### Band gap, ionisation energy and electron affinity of films with (010) faces

This table holds calculated band gap, ionisation energy and electron affinity for 18 films with (010) faces. The method is HSE03, the program VASP. The structures were relaxed beforehand with PBE.

| crystal | crystal structure | film | band gap (eV) | ionisation energy (eV) | electron affinity (eV) |
|---|---|---|---|---|---|
| Ba3Cd2Sb4(010) | C2/m | 9.9 Å | 0.17 | 3.5 | 3.327 |
| Ba2Sn(010) | Pnma | 11.4 Å | 0.35 | 2.5 | 2.105 |
| GaIn2SbAs2(010) | Imm2 | 19.6 Å | 0.66 | 4.8 | 4.144 |
| Sc2GeTe3Se(010) | Imm2 | 8.8 Å | 1.03 | 4.8 | 3.818 |
| SiGe(010) | Imm2 | 17.8 Å, H-capped | 1.31 | 4.8 | 3.443 |
| GeSnS2(010) | Cm | 7.9 Å | 1.42 | 5.1 | 3.668 |
| ZnSnAsP(010) | Cc | 4.1 Å | 1.44 | 5.6 | 4.111 |
| Sb4Te3Se3(010) | C2/m | 8.3 Å | 1.47 | 5.4 | 3.921 |
| Ge2TeS(010) | Cm | 4.0 Å | 1.48 | 5.3 | 3.845 |
| Al2In3As4P(010) | Cm | 8.4 Å | 1.78 | 5.5 | 3.727 |
| SiGeN2O(010) | Cm | 9.0 Å | 2.82 | 7.3 | 4.471 |
| HfO2(010) | P2_1/c | 5.2 Å | 2.88 | 4.7 | 1.867 |
| AlAgSeS(010) | Cc | 4.2 Å | 3.48 | 6.8 | 3.271 |
| ZrHfO4(010) | Pmmn | 5.4 Å | 3.78 | 5.7 | 1.940 |
| TeO2(010) | P2_12_12_1 | 10.2 Å | 3.80 | 6.5 | 2.717 |
| ZrTiO4(010) | P2_12_12 | 12.8 Å | 4.00 | 7.5 | 3.509 |
| TiO2(010) | Pnma | 5.7 Å | 4.66 | 8.7 | 4.090 |
| SiO2(010) | Pna2_1 | 14.3 Å | 5.16 | 9.1 | 3.963 |

At 9.1 eV, the ionisation energy of SiO2(010) is the highest in the table. At 2.5 eV, that of Ba2Sn(010) is the lowest. In most cases, the crystals with the larger band gap also have the higher ionisation energy.

Compare HfO2(010) with ZnSnAsP(010): band gap 2.88 eV against 1.44 eV, ionisation energy 4.7 eV against 5.6 eV. The band gap of HfO2(010) is larger, and still its ionisation energy is lower. Averaged over the 7 crystals that contain oxygen, the ionisation energy is 7.1 eV, against 4.9 eV for the others.